### Calculated formation energy and volume per atom of crystals that contain aluminium

The table collects calculated formation energy and volume per atom for 8 crystals that contain aluminium. The method was r2SCAN, and the program GPAW. Unlike the other columns, the mean atomic mass was not calculated but taken from the formula.

| crystal | structure | formation energy (eV/atom) | mean atomic mass (u) | volume per atom (Å³) |
|---|---|---|---|---|
| CaAl2C2 | P-3m1 | -0.384 | 23.61 | 13.0 |
| TiAlMoC | P-3m1 | -0.540 | 45.70 | 13.5 |
| TaNb2Al9 | Immm | -0.450 | 50.80 | 15.7 |
| Al2SbAs | P4/mmm | -0.045 | 62.66 | 21.0 |
| AlAg | Cmmm | 0.040 | 67.43 | 16.8 |
| Al2Ga2SbAs3 | P3m1 | -0.447 | 67.49 | 24.3 |
| AlGa2InSb4 | P-42m | -0.241 | 96.04 | 30.3 |
| TiAlAgTe4 | I-4 | -0.479 | 99.02 | 32.9 |

On the whole, the volume per atom is larger where the mean atomic mass is higher, though the tendency is not without exceptions. The tendency has exceptions. One is AlAg, which has a higher mean atomic mass than Al2SbAs (67.43 u against 62.66 u) but a volume per atom of 16.8 Å³, smaller than the 21.0 Å³ of Al2SbAs. No crystal in the table exceeds TiAlAgTe4 in volume per atom, which reaches 32.9 Å³ there, and none falls below CaAl2C2, at 13.0 Å³. If we separate the 3 crystals that contain antimony from the rest, we find a mean volume per atom of 25.2 Å³ for them and of 18.4 Å³ for the others.